Crystals that contain scandium compared by formation energy and band gap

For 8 crystals that contain scandium, we calculated formation energy and band gap with PBE, using VASP. The results are given in the following table.

```
crystal,formation energy (eV/atom),band gap (eV)
Sc3HfAl2Ga2 (C2/m),-0.45,0.00
Sc2Ru2SiGe (Pmn2_1),-0.79,0.00
ScRh5 (P6/mmm),-0.17,0.00
ScAgSe2 (I4_1/amd),-1.02,0.26
YScB2N4 (Cm),-0.90,0.72
YScIn2N4 (C2/m),-0.73,1.69
ScNbO4 (I-4m2),-3.00,1.92
Sc2ZrPbO6 (R32),-2.82,2.47
```

When the crystals are compared pairwise, the one with the larger band gap mostly has the lower formation energy. Against this trend, YScIn2N4 has a larger band gap than ScAgSe2 (1.69 eV versus 0.26 eV), and still the formation energy of YScIn2N4 is higher: -0.73 eV/atom against -1.02 eV/atom.